The table below lists the maximum atomic spin moment and maximum gap near the Fermi level of 7 point defects in crystals that contain magnesium, all calculated with r2SCANh in VASP. Note for beginners: the structures were not relaxed with the same method. That step was done beforehand with PBEsol.

```
crystal	crystal structure	defect	max. spin moment of an atom (μB)	max. gap near the Fermi level (eV)
MgCdS2	P3m1	Ag-doped, cell of 36 atoms	0.192	2.3
MgCdSeS	R3m	H interstitial, cell of 29 atoms	0.095	2.3
Mg2TiO4	Imma	Mg vacancy (4-fold site), cell of 27 atoms	0.510	1.8
MgSe	zinc blende	Au-doped, cell of 54 atoms	0.277	2.4
Mg2SnO4	spinel	In-doped, cell of 28 atoms	0.195	2.9
MgZnTe2	P3m1	11.1% In, −0.8% biaxial strain in the (0001) plane	0.226	1.4
MgZnO2	R-3m	N-doped, cell of 28 atoms	0.394	3.0
```

There is no clear link between the maximum gap near the Fermi level and the maximum atomic spin moment among these crystals.